For 8 crystals of two elements, the Young's modulus, elastic constant C12 and minimum direct gap given below were calculated with PBEsol, using GPAW. The mean atomic mass given in the table derives from the formula alone.

```
crystal,structure,Young's modulus (GPa),C12 (GPa),minimum direct gap (eV),mean atomic mass (u)
SiGe,R3,135.9,46.52,0.34,50
Si5Sn3,P-43m,104.6,48.45,0.54,62
AlP,Pa-3,124.5,55.39,1.05,29
Ge3C5,P-43m,426.1,135.01,1.59,35
Li3As,P6_3/mmc,72.1,19.94,1.72,24
NaBr,rock salt,30.8,9.67,4.08,51
HfO2,Pa-3,277.5,177.40,4.35,70
RbCl,rock salt,21.8,5.41,4.92,60
```

Of the crystals listed, HfO2 has the highest elastic constant C12 (177.40 GPa) and RbCl the lowest (5.41 GPa). In general, the Young's modulus is higher where the elastic constant C12 is higher. Although Si5Sn3 has a higher elastic constant C12 than SiGe (48.45 GPa and 46.52 GPa), its Young's modulus of 104.6 GPa is lower than the 135.9 GPa of SiGe.